The table below lists the electron affinity and band gap of 12 films with (10-10) faces. I calculated all values with LDA in CP2K 2026.2. All structures were first relaxed with r2SCAN, and the calculations start from those.

<table>
<tr><th>crystal</th><th>crystal structure</th><th>film</th><th>electron affinity (eV)</th><th>band gap (eV)</th></tr>
<tr><td>CsCaBr3(10-10)</td><td>P6_3/mmc</td><td>13.4 Å</td><td>2.22</td><td>4.1</td></tr>
<tr><td>Cs2MgCdBr6(10-10)</td><td>P-3m1</td><td>6.6 Å</td><td>2.64</td><td>3.4</td></tr>
<tr><td>MgO(10-10)</td><td>wurtzite</td><td>11.4 Å</td><td>2.90</td><td>2.6</td></tr>
<tr><td>Al5GaN6(10-10)</td><td>P31m</td><td>9.4 Å</td><td>3.12</td><td>2.9</td></tr>
<tr><td>ZrSiC2(10-10)</td><td>P6_3mc</td><td>14.2 Å</td><td>3.27</td><td>0.2</td></tr>
<tr><td>MgTe(10-10)</td><td>wurtzite</td><td>4.0 Å</td><td>3.29</td><td>2.8</td></tr>
<tr><td>ZnTe(10-10)</td><td>P6_3mc</td><td>3.7 Å</td><td>3.72</td><td>1.9</td></tr>
<tr><td>MgS(10-10)</td><td>P6_3mc</td><td>3.5 Å</td><td>3.78</td><td>1.0</td></tr>
<tr><td>Ge3Sn(10-10)</td><td>P-3m1</td><td>14.4 Å, H-capped</td><td>3.79</td><td>0.2</td></tr>
<tr><td>Mg3Se2S(10-10)</td><td>P-3m1</td><td>13.1 Å</td><td>4.01</td><td>0.6</td></tr>
<tr><td>AlGaInAs3(10-10)</td><td>P6_3mc</td><td>10.6 Å</td><td>4.16</td><td>0.8</td></tr>
<tr><td>InSb(10-10)</td><td>wurtzite</td><td>15.9 Å</td><td>4.39</td><td>0.3</td></tr>
</table>

Of all the crystals in the table, InSb(10-10) has the largest electron affinity, 4.39 eV. The smallest electron affinity, 2.22 eV, belongs to CsCaBr3(10-10). I see a general tendency for the electron affinity to be smaller when the band gap is larger. It is a tendency, not a law. The rule does not hold for AlGaInAs3(10-10) compared with ZrSiC2(10-10). Its band gap is larger (0.8 eV versus 0.2 eV), but its electron affinity is larger (4.16 eV versus 3.27 eV).